Calculated Young's modulus and elastic constant C12 of crystals of space group R3m

These are calculated values, not measured ones: Young's modulus and elastic constant C12 for 14 crystals of space group R3m, computed with SevenNet-0 using SevenNet. The mean atomic mass column needs no calculation, since it is fixed by the formula.

| crystal | Young's modulus (GPa) | C12 (GPa) | mean atomic mass (u) |
|---|---|---|---|
| ZnCd4Te4Se | 28.08 | 28.0 | 110 |
| In5SbAs2P2 | 41.80 | 30.5 | 91 |
| Si2Sn2Pb | 32.41 | 38.8 | 100 |
| Ga5SbAs2P2 | 65.12 | 40.9 | 68 |
| Fe2Co2Ni | 134.98 | 47.6 | 58 |
| Al5SbAs2P2 | 82.04 | 48.9 | 47 |
| LiMg5O3F5 | 103.00 | 55.6 | 19 |
| MgZnCd2O4 | 74.25 | 73.9 | 47 |
| Si3GeSnC3 | 149.60 | 88.3 | 39 |
| In2Cd3O6 | 67.21 | 107.2 | 60 |
| Mg2Cu3O5 | 62.97 | 110.6 | 32 |
| Sc2Zn2CdO6 | 108.85 | 123.2 | 39 |
| SiSnC2 | 232.18 | 136.1 | 43 |
| HfTaVC2 | 188.66 | 166.3 | 87 |

The elastic constant C12 ranges from 28.0 GPa for ZnCd4Te4Se up to 166.3 GPa for HfTaVC2. There is a tendency for the Young's modulus to be higher where the elastic constant C12 is higher. Mg2Cu3O5 has a higher elastic constant C12 than Fe2Co2Ni (110.6 GPa vs. 47.6 GPa), yet the Young's modulus of Mg2Cu3O5 is lower: 62.97 GPa vs. 134.98 GPa.